## Exercise: comparing densities of states near the Fermi level across crystals that contain copper

Here we look at 12 crystals that contain copper. Their densities of states near the Fermi level were calculated with r2SCAN+D3(BJ), using VASP, and are collected in the table. A relaxation with r2SCAN preceded these calculations and provided the crystal structures. The mean atomic mass is taken from the formula, not computed in the calculations.

<table>
<tr><th>crystal</th><th>structure</th><th>DOS within 0.2 eV of the Fermi level (states/eV per atom)</th><th>mean atomic mass (u)</th></tr>
<tr><td>Li6ZnCu</td><td>P-6m2</td><td>0.37</td><td>21</td></tr>
<tr><td>SrCu2O3</td><td>Cmmm</td><td>0.30</td><td>44</td></tr>
<tr><td>SrLaCuO4</td><td>I4mm</td><td>0.26</td><td>51</td></tr>
<tr><td>CuSnO2</td><td>P2_1/m</td><td>0.44</td><td>54</td></tr>
<tr><td>Mg3Cu3As4</td><td>P-43m</td><td>0.47</td><td>56</td></tr>
<tr><td>Cu3Ge</td><td>Pmmn</td><td>0.27</td><td>66</td></tr>
<tr><td>KCu4Se3</td><td>P4/mmm</td><td>0.41</td><td>66</td></tr>
<tr><td>Mg3Cu3Sb4</td><td>P-43m</td><td>0.41</td><td>75</td></tr>
<tr><td>GaCu2AgSe4</td><td>I-42m</td><td>0.67</td><td>78</td></tr>
<tr><td>AlCu3Ag4</td><td>Pmm2</td><td>0.27</td><td>81</td></tr>
<tr><td>Cu4Ag3</td><td>I4/mmm</td><td>0.29</td><td>83</td></tr>
<tr><td>CuAg5Sn2</td><td>Pmm2</td><td>0.26</td><td>105</td></tr>
</table>

Comparing the mean atomic mass and the density of states near the Fermi level column, we find no clear trend between them.